The following table covers 9 crystals of two elements. The Fermi velocity, volume per atom, formation energy and density given there were calculated in the unnamed code with r2SCAN+rVV10.

| crystal | structure | mean Fermi velocity (×10⁵ m/s) | volume per atom (Å³) | formation energy (eV/atom) | density (g/cm³) |
|---|---|---|---|---|---|
| AgMo | R-3m | 6.312 | 16.0 | 0.559 | 10.55 |
| InS | NiAs type | 7.525 | 22.1 | −0.567 | 5.52 |
| BeNi | CsCl type | 4.333 | 8.6 | −0.458 | 6.53 |
| CuPd3 | I4/mmm | 2.477 | 14.0 | −0.059 | 11.39 |
| SnC | WC type | 8.340 | 14.3 | 1.592 | 7.60 |
| NbSi2 | I4/mmm | 7.337 | 14.6 | −0.445 | 5.66 |
| ThAl2 | P6/mmm | 4.452 | 23.3 | −0.494 | 6.80 |
| PtGe | zinc blende | 9.872 | 21.3 | −0.138 | 10.43 |
| In2Cu | P4/mmm | 12.000 | 20.7 | 0.044 | 7.83 |

Crystals with a higher density tend, on the whole, to have a higher formation energy as well. For CuPd3 and SnC the tendency is reversed. The density is 11.39 g/cm³ for CuPd3 and 7.60 g/cm³ for SnC, while the formation energy is −0.059 eV/atom and 1.592 eV/atom, so that the formation energy of CuPd3 is lower despite its higher density. The formation energy is highest for SnC and lowest for InS, at 1.592 eV/atom and −0.567 eV/atom.